Crystals of space group P-62m: computed formation energy, maximum atomic spin moment and volume per atom

For 15 crystals of space group P-62m, formation energy, maximum atomic spin moment and volume per atom were calculated with PBE in VASP. The table sums up what came out. The mean atomic mass in the table is not a calculated result. It follows directly from the formula.

\begin{tabular}{lrrrr}
\hline
crystal & formation energy (eV/atom) & max. spin moment of an atom (μB) & volume per atom (Å³) & mean atomic mass (u) \\
\hline
Mg12NiSi4Ge & -0.10 & 0.0 & 19.3 & 30 \\
Mg3Al9FeSi5 & -0.12 & 0.0 & 16.6 & 28 \\
LuMn2Ga2Ni & -0.26 & 2.7 & 15.9 & 80 \\
Mg3V9FeSi5 & -0.14 & 0.3 & 14.7 & 40 \\
Ta3V3Mn4Ge6 & -0.21 & 2.0 & 14.5 & 84 \\
Mn10Si3Ge3 & -0.19 & 3.0 & 13.0 & 53 \\
Mn4As2C & -0.10 & 2.4 & 12.2 & 55 \\
V2Cr2BP2 & -0.52 & 0.2 & 11.7 & 40 \\
Cr4AsPC & -0.20 & 0.0 & 11.5 & 47 \\
MnNiP & -0.57 & 2.4 & 11.4 & 48 \\
ZrCrNi2B2 & -0.43 & 1.2 & 10.8 & 47 \\
HfCrNi2B2 & -0.47 & 1.2 & 10.7 & 62 \\
TiCrNi2B2 & -0.48 & 0.9 & 9.9 & 40 \\
Zn3Ni9B2C3 & 0.03 & 0.0 & 9.6 & 46 \\
Fe9Ni3C5 & 0.18 & 1.6 & 9.1 & 43 \\
\hline
\end{tabular}

Sorting by maximum atomic spin moment mostly sorts by mean atomic mass as well: crystals with a larger maximum atomic spin moment generally show a higher mean atomic mass. Compare TiCrNi2B2 with Cr4AsPC: TiCrNi2B2 has the larger maximum atomic spin moment, 0.9 μB against 0.0 μB, and still its mean atomic mass is lower, 40 u against 47 u. Crystals that contain manganese (5 of them) average 2.5 μB in maximum atomic spin moment, compared with 0.5 μB for the remainder.